# Point defects in crystals that contain cobalt: distance to the site's neighbours and change in volume per atom

We calculated the distance to the site's neighbours and change in volume per atom for 16 point defects in crystals that contain cobalt, using MACE-MPA-0 in MACE 0.3.16, and collected the results in the table that follows.

```
crystal     crystal structure                      defect  mean distance to neighbours (Å)  change in volume (%)
Co3Cu3Pt2               P-4m2                      25% Ir                             2.61                 −0.79
Fe2CoNi                P4/mmm                      25% Cu                             2.66                  0.48
Hf4Co7Ge6               Im-3m                    14.3% Ni                             2.52                  0.80
CoBi3                    Pnma                    4.17% In                             2.72                 −0.26
ScNbCo2Sb2                R3m  Hf-doped, cell of 24 atoms                             2.85                 −0.11
CoB                      Pnma                    6.25% Fe                             2.11                 −0.02
CoNiSi4                  Pmmn  Al-doped, cell of 24 atoms                             2.50                  3.47
Al2CoCu3                 R-3m                    8.33% Pt                             2.55                  1.38
CoCl2                   I-42d  Ga-doped, cell of 30 atoms                             2.23                 −0.06
Hf2CoAuSn2                R3m  Fe-doped, cell of 24 atoms                             2.64                  0.20
ScCo3B2                P6/mmm                     8.33% C                             1.97                 −0.57
Co3Mo                P6_3/mmc  Fe-doped, cell of 24 atoms                             2.54                  0.16
Fe2CoNi2                   Cm                      25% Mn                             2.54                 −0.03
HfTiCo2Sb2                R3m                      25% Sc                             2.66                  1.42
Co                        fcc                    12.5% Ni                             2.49                  0.23
FeCo                CsCl type  In-doped, cell of 32 atoms                             2.61                  2.42
```

If you run down the column, Al-doped CoNiSi4 has the largest change in volume per atom at 3.47 %, and Co3Cu3Pt2 with 25% Ir has the smallest at −0.79 %. As far as this table goes, the distance to the site's neighbours and the change in volume per atom have no clear connection. The distance to the site's neighbours of Hf4Co7Ge6 with 14.3% Ni is 2.52 Å and that of Al-doped CoNiSi4 is 2.50 Å, about the same. Their changes in volume per atom, though, come out quite different: 0.80 % and 3.47 %.